## Exercise: maximum atomic spin moment and formation energy of crystals that contain zinc

The maximum atomic spin moment and formation energy of 14 crystals that contain zinc are given below. These values come from calculations with PBE in VASP. One column is not a calculated result. The mean atomic mass follows from the formula of each crystal.

```
crystal               max. spin moment of an atom (μB)  mean atomic mass (u)  formation energy (eV/atom)
MgZn4CuO6 (P3m1)                                   0.3                  37.1                       -1.46
Zn2Al4Co (Cmcm)                                    0.0                  42.5                       -0.15
Zn5Co8B4 (Cmmm)                                    0.0                  49.5                       -0.18
ZnFeSeS (Cm)                                       3.1                  58.1                       -0.42
MnZnGe (P2_1/m)                                    2.6                  64.3                        0.10
YZn2Fe2Ni (P6/mmm)                                 2.3                  65.0                       -0.11
Zn5Co2Rh5C3 (Pmma)                                 0.0                  66.4                        0.02
Zr6Zn16Fe7 (Fm-3m)                                 2.5                  68.4                       -0.10
Ce2Zn17 (R-3m)                                     0.7                  73.2                       -0.22
Mn4Zn3Au (P4/mmm)                                  3.6                  76.6                        0.06
Zn2Cr7Al2Hg4 (Fd-3m)                               3.3                  90.1                        0.32
ZnFeSb4 (P2_1/c)                                   2.8                 101.4                        0.20
EuZnTe2 (R-3m)                                     6.6                 118.1                       -0.83
Mn7Zn6Pt15 (P-3m1)                                 3.8                 132.3                       -0.28
```

Some crystals here contain cobalt, namely 3 of them. Their maximum atomic spin moment averages 0.0 μB. The rest average 2.9 μB. Next we compare the maximum atomic spin moment with the mean atomic mass. Crystals with a larger maximum atomic spin moment mostly have a higher mean atomic mass as well. An example against the trend is ZnFeSeS compared with Ce2Zn17. With 3.1 μB against 0.7 μB, ZnFeSeS has the larger maximum atomic spin moment. Its mean atomic mass, however, is lower: 58.1 u against 73.2 u.

Not every crystal in this list may be possible to make. Calculations of this kind do not answer that question. Some exist only on paper.